**A look at effective electron mass and band gap in crystals that contain magnesium**

Here are 8 crystals that contain magnesium, each with its effective electron mass and band gap. The numbers come from calculations with PBE+D3(BJ), run in CP2K. Before these calculations, the structures had already been relaxed with PBEsol.

```
crystal,electron mass (mₑ),band gap (eV)
La2MgO4 (I4/mmm),0.5,2.427
MgZn3SeS3 (R3m),0.2,1.674
Mg2ZnCdO4 (R-3m),0.3,1.792
MgZn3CdO5 (Cm),0.2,0.789
La4MgZnO8 (Cmmm),0.5,1.425
Mg2ZnCdO4 (Pmm2),0.2,1.294
MgZn2TeSe2 (P3m1),0.1,0.845
Mg3CdH2F6 (C2/m),1.5,5.055
```

As a rule, the band gap is larger where the effective electron mass is larger. La4MgZnO8 and Mg2ZnCdO4 (R-3m) break the pattern. The effective electron mass of La4MgZnO8, 0.5 mₑ, is larger than the 0.3 mₑ of Mg2ZnCdO4 (R-3m). Even so, its band gap is smaller: 1.425 eV against 1.792 eV. Of all the crystals here, Mg3CdH2F6 has the largest effective electron mass, at 1.5 mₑ. MgZn2TeSe2 has the smallest, at 0.1 mₑ.